## Computed maximum atomic spin moment and maximum gap near the Fermi level for point defects in crystals that contain oxygen

For 10 point defects in crystals that contain oxygen I calculated maximum atomic spin moment and maximum gap near the Fermi level with vdW-DF-cx. The runs were done in SIESTA 5.4.2, and the results are in the table. The input structures are r2SCAN-relaxed.

\begin{tabular}{lrrrr}
\hline
crystal & crystal structure & defect & max. spin moment of an atom (μB) & max. gap near the Fermi level (eV) \\
\hline
Mg3ZnO4 & Cmmm & Zn vacancy, cell of 31 atoms & 0.2 & 3.796 \\
ZnSiO3 & R-3 & B-doped, cell of 40 atoms & 0.2 & 3.561 \\
LaAlO3 & R-3c & 7.14\% Pb & 0.3 & 2.482 \\
MgO2 & Pa-3 & 6.25\% B & 0.1 & 2.111 \\
In2O3 & R-3c & 25\% Li & 0.4 & 2.010 \\
WSnO5 & Pm & Ta-doped, cell of 28 atoms & 0.2 & 1.734 \\
CuPbAsO4 & P-1 & O interstitial, cell of 29 atoms & 0.5 & 1.381 \\
SrTiO3 & cubic perovskite & Ir-doped, cell of 40 atoms & 0.6 & 1.033 \\
Ta2O5 & Cmmm & C-doped, cell of 28 atoms & 1.4 & 0.535 \\
Mg2Zn5O7 & R3m & Cu-doped, cell of 42 atoms & 0.5 & 0.502 \\
\hline
\end{tabular}

As maximum gap near the Fermi level goes up, maximum atomic spin moment mostly goes down: entries with a larger maximum gap near the Fermi level usually show a smaller maximum atomic spin moment. Compare the Zn vacancy in Mg3ZnO4 with MgO2 with 6.25% B: maximum gap near the Fermi level 3.796 eV against 2.111 eV, so the Zn vacancy in Mg3ZnO4 has the larger maximum gap near the Fermi level. Its maximum atomic spin moment, 0.2 μB, is still larger than the 0.1 μB of MgO2 with 6.25% B. Maximum atomic spin moment ranges from 0.1 μB for MgO2 with 6.25% B to 1.4 μB for C-doped Ta2O5.